Calculated gap between filled and empty levels and maximum atomic spin moment for point defects in crystals that contain oxygen

Below are 11 point defects in crystals that contain oxygen. For each, the table gives gap between filled and empty levels and maximum atomic spin moment as calculated with PBEsol in SIESTA 5.4.2. Structures were relaxed with PBE before these calculations.

```json
[
  {"crystal": "ZnSiO3", "crystal structure": "C2/m", "defect": "N-doped, cell of 30 atoms", "gap between filled and empty levels (eV)": 1.155, "max. spin moment of an atom (μB)": 0.7},
  {"crystal": "SiGeO4", "crystal structure": "Cc", "defect": "Ge vacancy (site 1 of 2), cell of 23 atoms", "gap between filled and empty levels (eV)": 0.473, "max. spin moment of an atom (μB)": 0.9},
  {"crystal": "CaMoO4", "crystal structure": "I4_1/a", "defect": "12.5% N", "gap between filled and empty levels (eV)": 0.280, "max. spin moment of an atom (μB)": 0.6},
  {"crystal": "Si3GeO8", "crystal structure": "P-4", "defect": "Ga-doped, cell of 24 atoms", "gap between filled and empty levels (eV)": 0.193, "max. spin moment of an atom (μB)": 0.4},
  {"crystal": "MgZnO2", "crystal structure": "P-4m2", "defect": "N-doped, cell of 32 atoms", "gap between filled and empty levels (eV)": 0.159, "max. spin moment of an atom (μB)": 0.6},
  {"crystal": "Si3SnO8", "crystal structure": "Immm", "defect": "Ag-doped, cell of 48 atoms", "gap between filled and empty levels (eV)": 0.094, "max. spin moment of an atom (μB)": 0.4},
  {"crystal": "Mg2GeSnO6", "crystal structure": "R3", "defect": "Al-doped, cell of 40 atoms", "gap between filled and empty levels (eV)": 0.000, "max. spin moment of an atom (μB)": 0.1},
  {"crystal": "Ge2N2O", "crystal structure": "Cmc2_1", "defect": "25% H", "gap between filled and empty levels (eV)": 0.000, "max. spin moment of an atom (μB)": 0.2},
  {"crystal": "LuScSi2O7", "crystal structure": "C2", "defect": "F interstitial, cell of 34 atoms", "gap between filled and empty levels (eV)": 0.000, "max. spin moment of an atom (μB)": 0.1},
  {"crystal": "WO3", "crystal structure": "ReO3 type", "defect": "W vacancy, cell of 31 atoms", "gap between filled and empty levels (eV)": 0.000, "max. spin moment of an atom (μB)": 0.8},
  {"crystal": "ZrHfGe2O8", "crystal structure": "I-4", "defect": "Ga-doped, cell of 24 atoms", "gap between filled and empty levels (eV)": 0.000, "max. spin moment of an atom (μB)": 0.1}
]
```

Crystals that contain silicon number 5. On average their gap between filled and empty levels is 0.383 eV. For the remaining crystals it is 0.073 eV. The maximum atomic spin moment follows the gap between filled and empty levels in most cases. A larger gap between filled and empty levels tends to mean a larger maximum atomic spin moment. An example that breaks the trend is Ga-doped Si3GeO8, whose gap between filled and empty levels of 0.193 eV is larger than the 0.000 eV of the W vacancy in WO3, but whose maximum atomic spin moment of 0.4 μB is smaller than the 0.8 μB of the W vacancy in WO3.